### Band gap and refractive index at 589 nm of crystals that contain barium

Listed below are 6 crystals that contain barium with their band gap and refractive index at 589 nm, all calculated with SCAN using VASP 6.6.1.

```
crystal     structure  band gap (eV)  refractive index at 589 nm
BaHfAs2O8       P-3m1           4.46                       1.808
BaHfN2O8        P-3m1           3.70                       1.844
BaHfSb2O8       P-3m1           3.02                       1.912
Ba2SnO4        I4/mmm           3.37                       2.050
Ba3PbO4          Amm2           2.21                       2.408
BaTa2Bi2O9     I4/mmm           2.45                       2.512
```

BaHfAs2O8 has the largest band gap in the set, 4.46 eV, while Ba3PbO4 has the smallest band gap, 2.21 eV. The refractive index at 589 nm tends to fall as the band gap rises across the table. An exception appears when Ba2SnO4 is compared with BaHfSb2O8. With a band gap of 3.37 eV against 3.02 eV, Ba2SnO4 has the larger band gap, while its refractive index at 589 nm (2.050) is higher than that of BaHfSb2O8 (1.912). The mean band gap is 3.73 eV for the 3 crystals that contain hafnium and 2.68 eV for the others.